The minimum direct gap and mean nearest-neighbour distance of films with (11-20) faces

Listed below are the minimum direct gap and mean nearest-neighbour distance of 11 films with (11-20) faces, as calculated in the unnamed code with r2SCAN.

| crystal | crystal structure | film | minimum direct gap (eV) | mean nearest-neighbour distance (Å) |
|---|---|---|---|---|
| LiNbO2(11-20) | P6_3/mmc | 4.3 Å | 0.41 | 1.93 |
| ZnSe(11-20) | R3m | 4.0 Å | 3.08 | 2.37 |
| Mg3N2(11-20) | R-3c | 8.1 Å | 0.76 | 2.04 |
| Al6GaIn2N9(11-20) | – | 10 Å, Ga at the surface | 1.81 | 1.89 |
| Al3SbAs2(11-20) | P3m1 | 4.1 Å | 2.27 | 2.43 |
| Mg2CdHgTe4(11-20) | P3m1 | 11.4 Å | 1.76 | 2.77 |
| BaAgBi(11-20) | P6_3/mmc | 9.8 Å | 0.60 | 3.02 |
| GaAlP2(11-20) | P3m1 | 7.7 Å | 2.24 | 2.32 |
| Si9Pb(11-20) | R3m | 5.9 Å | 0.33 | 2.33 |
| GaSb(11-20) | wurtzite | 8.5 Å | 1.59 | 2.63 |
| LiGaTe2(11-20) | – | 11 Å, Te at the surface | 1.03 | 2.58 |

No clear connection between the mean nearest-neighbour distance and the minimum direct gap can be discerned in these data.